Computed distance to the site's neighbours, maximum gap near the Fermi level and change in volume per atom of point defects in crystals that contain zinc

The table lists distance to the site's neighbours, maximum gap near the Fermi level and change in volume per atom for 8 point defects in crystals that contain zinc. I calculated every value with PBE+D3, running SIESTA 5.4.2.

| crystal | crystal structure | defect | mean distance to neighbours (Å) | max. gap near the Fermi level (eV) | change in volume (%) |
|---|---|---|---|---|---|
| ZnO | wurtzite | 6.25% Al | 1.821 | 1.010 | -0.104 |
| Zn2SeS | R3m | 14.3% P | 2.316 | 1.709 | 0.061 |
| HgZnTe2 | P6_3mc | 6.25% P | 2.374 | 0.476 | -2.680 |
| LiZnP | half-Heusler | 12.5% Ga | 2.500 | 0.995 | 1.376 |
| Cu2ZnSnS4 | I-4 | 6.25% Cl | 2.584 | 0.351 | 1.490 |
| ZnHgS2 | P3m1 | 4.17% Sb | 2.636 | 0.270 | 1.386 |
| ZnCd2SeS2 | Imm2 | 25% In | 2.640 | 0.679 | 3.596 |
| ZnTe | wurtzite | 5.56% Ga, +1% biaxial strain in the (0001) plane | 2.767 | 0.773 | 0.351 |

Crystals with a larger distance to the site's neighbours mostly have a larger change in volume per atom as well, though not in every case. ZnTe with 5.56% Ga and Cu2ZnSnS4 with 6.25% Cl go the other way. The distance to the site's neighbours is 2.767 Å for ZnTe with 5.56% Ga and 2.584 Å for Cu2ZnSnS4 with 6.25% Cl, so larger for ZnTe with 5.56% Ga, but the change in volume per atom of ZnTe with 5.56% Ga is smaller, 0.351 % against 1.490 %. The 4 crystals that contain sulfur have a mean change in volume per atom of 1.633 %, and the others one of -0.264 %.